SevenNet calculations with SevenNet-0 gave the substitution energy, change in volume per atom and distance to the site's neighbours of the 15 aluminium-doped crystals that contain germanium in the table.

```
crystal	crystal structure	defect	substitution energy (eV)	change in volume (%)	mean distance to neighbours (Å)
Ti9WGe6	Amm2	Al-doped, cell of 32 atoms	0.98	0.296	2.75
Si7Ge	R3m	Al-doped, cell of 32 atoms	0.32	0.372	2.44
SiGe	Cm	Al-doped, cell of 36 atoms	0.11	0.643	2.47
Hf4Co7Ge6	Im-3m	Al-doped, cell of 34 atoms	-0.03	1.456	2.55
Ge5Sn3	R3	Al-doped, cell of 32 atoms	-0.03	-0.361	2.61
VW2Si3Ge3	Cm	Al-doped, cell of 27 atoms	-0.12	0.571	2.68
Si3Ge4Sn	R3m	Al-doped, cell of 32 atoms	-0.12	0.669	2.49
VGe3	Pm-3n	Al-doped, cell of 32 atoms	-0.60	-0.769	2.90
WMoSi2Ge2	Cmmm	Al-doped, cell of 36 atoms	-0.60	-0.138	2.68
Ti2SiGe	Pmmm	Al-doped, −1.2% biaxial strain in the (100) plane, cell of 32 atoms	-0.61	0.848	2.80
Si3Ge2SnC2	P3m1	Al-doped, cell of 32 atoms	-0.75	1.054	2.28
Ni2Ge	P6_3/mmc	Al-doped, cell of 36 atoms	-0.83	-0.308	2.54
Si3Ge3N8	Imm2	Al-doped, cell of 28 atoms	-1.48	0.161	1.90
Ge2SiN4	Pm	Al-doped, cell of 42 atoms	-1.80	0.243	1.86
GeSnO4	P2/c	Al-doped, cell of 24 atoms	-2.14	0.183	1.93
```

No pattern connecting substitution energy and change in volume per atom emerges from this table. Al-doped Hf4Co7Ge6 has the largest change in volume per atom in the table (1.456 %), and Al-doped VGe3 has the smallest change in volume per atom (−0.769 %). Close in substitution energy (−0.60 eV, −0.61 eV), Al-doped WMoSi2Ge2 and Al-doped Ti2SiGe are clearly apart in change in volume per atom (−0.138 %, 0.848 %).